Calculated density and mean nearest-neighbour distance are given for 12 crystals that contain copper. The calculations were done with r2SCAN+rVV10 in the unnamed code. No calculation gives the mean atomic mass. It is read from the formula.

\begin{tabular}{lrrrr}
\hline
crystal & structure & mean atomic mass (u) & density (g/cm³) & mean nearest-neighbour distance (Å) \\
\hline
CuAuSn6Bi2 & C2 & 139.1 & 9.087 & 2.7999 \\
NiCu2Pd3Sn2 & Pmmm & 92.8 & 10.547 & 2.6872 \\
Ni2CuSn & Pmmm & 74.9 & 9.701 & 2.6018 \\
V7Cu & I4/mmm & 52.5 & 6.739 & 2.5272 \\
CuPdGe4 & R-3m & 76.7 & 7.384 & 2.5272 \\
ZnCu2GeSe4 & I-42m & 72.6 & 5.619 & 2.3935 \\
InCuCl2F2 & P4mm & 47.9 & 4.892 & 2.2852 \\
Sr4MnCuO6 & C2/m & 47.1 & 5.418 & 2.1125 \\
CuSn3O4 & Pmm2 & 60.5 & 5.978 & 2.0503 \\
CuSnO2 & P4mm & 53.6 & 5.605 & 1.9976 \\
YCuO2 & P6\_3/mmc & 46.1 & 5.047 & 1.9220 \\
NiCuO2 & I4\_122 & 38.6 & 6.354 & 1.8794 \\
\hline
\end{tabular}

Of all entries, the mean nearest-neighbour distance of CuAuSn6Bi2 is largest (2.7999 Å). That of NiCuO2 is smallest (1.8794 Å). Crystals with a higher mean atomic mass mostly have a larger mean nearest-neighbour distance as well. This is a tendency, not a strict rule. One exception is CuSn3O4 compared with V7Cu: CuSn3O4 has the higher mean atomic mass of the two (60.5 u against 52.5 u), yet its mean nearest-neighbour distance is smaller (2.0503 Å against 2.5272 Å).